**Worked example: band gap and net spin moment per atom of crystals that contain oxygen**

In this example, 9 crystals that contain oxygen are compared. Their band gap and net spin moment per atom were calculated with HSEsol, using VASP. For the relaxation of the crystal structures, which was done before these calculations, r2SCAN had been used. It should be kept in mind that the mean atomic mass follows from the formula and is not a result of the calculations.

```
crystal,mean atomic mass (u),band gap (eV),net moment per atom (μB)
CoO (rock salt),37,0.00,1.50
BaFe2P2O8 (P-1),34,2.73,0.62
MnH4BrClO2 (Cm),23,4.55,0.56
Ba2NbFeO6 (Fm-3m),52,2.60,0.50
Ba2MnMoO6 (Fm-3m),52,1.56,0.50
HfVO4 (Pc),49,2.37,0.17
HfTiV2O8 (P1),38,1.93,0.17
NbVSn2O8 (Immm),42,1.96,0.17
AlRuBi2O6 (R-3),64,0.00,0.10
```

The smallest net spin moment per atom in this set, 0.10 μB, belongs to AlRuBi2O6, and the largest net spin moment per atom, 1.50 μB, belongs to CoO. In general, the mean atomic mass tends to be lower where the net spin moment per atom is larger. This is a tendency, not a strict rule. Not all crystals follow the trend, as Ba2NbFeO6 and HfTiV2O8 show. The net spin moment per atom is larger for Ba2NbFeO6 (0.50 μB versus 0.17 μB), but the mean atomic mass of Ba2NbFeO6, 52 u, is higher than that of HfTiV2O8, 38 u. Another exception is seen when Ba2MnMoO6 is compared with NbVSn2O8. Although the net spin moment per atom of Ba2MnMoO6 is larger (0.50 μB versus 0.17 μB), the mean atomic mass of Ba2MnMoO6 is higher, with 52 u against 42 u. A mean net spin moment per atom of 0.17 μB is found for the 3 crystals that contain vanadium, and one of 0.63 μB for all the others.